For 15 crystals that contain indium, the volume per atom and density were calculated with PBE, using ABINIT. The values are collected below. The mean atomic mass is read off the formula, so it does not depend on the calculations.

| crystal | structure | volume per atom (Å³) | mean atomic mass (u) | density (g/cm³) |
|---|---|---|---|---|
| Al3InAs4 | P-43m | 24.869 | 62 | 4.135 |
| Al3InAsN3 | P3m1 | 14.632 | 39 | 4.436 |
| Sc2GaInSe6 | P-3m1 | 26.625 | 75 | 4.667 |
| ScInSnC2 | P-4m2 | 21.137 | 61 | 4.753 |
| In4SbAsP2 | Cm | 29.550 | 90 | 5.043 |
| InB3As4 | P-43m | 17.466 | 56 | 5.311 |
| InAlN2 | R3m | 13.256 | 42 | 5.318 |
| In2PN | P-4m2 | 20.894 | 69 | 5.456 |
| GaInN2 | P3m1 | 13.909 | 53 | 6.344 |
| GaInN2 | Pmn2_1 | 13.792 | 53 | 6.398 |
| InN | zinc blende | 16.099 | 64 | 6.644 |
| ScInHgC2 | P-4m2 | 18.308 | 77 | 6.973 |
| ZrInN2 | P4/mmm | 12.948 | 59 | 7.504 |
| LiInAg2 | Heusler | 18.385 | 84 | 7.621 |
| InAg3 | Cu3Au type | 19.013 | 110 | 9.572 |

The largest volume per atom in the set belongs to In4SbAsP2 at 29.550 Å³, the smallest to ZrInN2 at 12.948 Å³. Crystals with a larger volume per atom mostly have a higher mean atomic mass as well, though not in every case. One case against the tendency: Al3InAs4 has a volume per atom of 24.869 Å³ and ScInHgC2 one of 18.308 Å³, but the mean atomic mass of Al3InAs4 (62 u) is lower than that of ScInHgC2 (77 u). The 7 crystals that contain nitrogen have a mean volume per atom of 15.076 Å³, the others one of 21.919 Å³.